Calculated values of defect formation energy, outward shift of the neighbours and maximum shift of a host atom follow for 15 point defects in crystals that contain molybdenum. Method: MACE-MPA-0. Program: MACE 0.3.16.

```
crystal     crystal structure                                                                         defect  defect formation energy (eV)  mean outward shift of neighbours (Å)  max. shift of a host atom (Å)
Ti2Al12WMo             I4/mmm                                            Al-on-Ti antisite, cell of 32 atoms                         2.672                                  0.03                          0.047
TaWMoN3                    R3                                                   Mo vacancy, cell of 23 atoms                         0.207                                  0.03                          0.101
RuMo                  WC type  Ru-on-Mo antisite, +1.6% biaxial strain in the (0001) plane, cell of 36 atoms                        -0.598                                 -0.03                          0.029
MoN                    P6_3mc                                      N vacancy (site 2 of 2), cell of 31 atoms                         0.536                                 -0.07                          0.113
Mo                        bcc                                                   Mo vacancy, cell of 31 atoms                         2.951                                 -0.01                          0.031
NbWMo2                   Cmm2                                    Mo vacancy (14-fold site), cell of 35 atoms                         3.488                                 -0.01                          0.028
W5MoN6                   Pmm2                                      W vacancy (site 3 of 3), cell of 23 atoms                        -0.334                                  0.01                          0.074
NbWMo                    P3m1                                            Mo-on-Nb antisite, cell of 27 atoms                        -0.049                                 -0.02                          0.022
W3MoSi7Ge                  Cm                                     Si vacancy (site 7 of 7), cell of 35 atoms                         2.031                                 -0.02                          0.094
ReW2MoS8                    –                                             W vacancy, sheet, cell of 35 atoms                         4.082                                 -0.07                          0.325
TaWMo2P4                   Cm                       P vacancy (next to 3 Mo, 1 Ta and 2 W), cell of 23 atoms                         2.682                                  0.03                          0.056
Ti4Mo4C5                   Cm                                      C vacancy (site 1 of 4), cell of 25 atoms                         1.575                                  0.03                          0.071
MoSi2                  P6_222                                            Mo-on-Si antisite, cell of 27 atoms                         1.310                                  0.02                          0.070
Mo2AlC               P6_3/mmc                                                   Al vacancy, cell of 31 atoms                         2.410                                  0.00                          0.043
MoGe2                    Pnma                                     Ge vacancy (8-fold site), cell of 23 atoms                         1.165                                 -0.06                          0.244
```

Knowing the defect formation energy of a crystal in this table says little about its outward shift of the neighbours.

Defect energies here are for neutral defects, with atoms exchanged with the pure elements.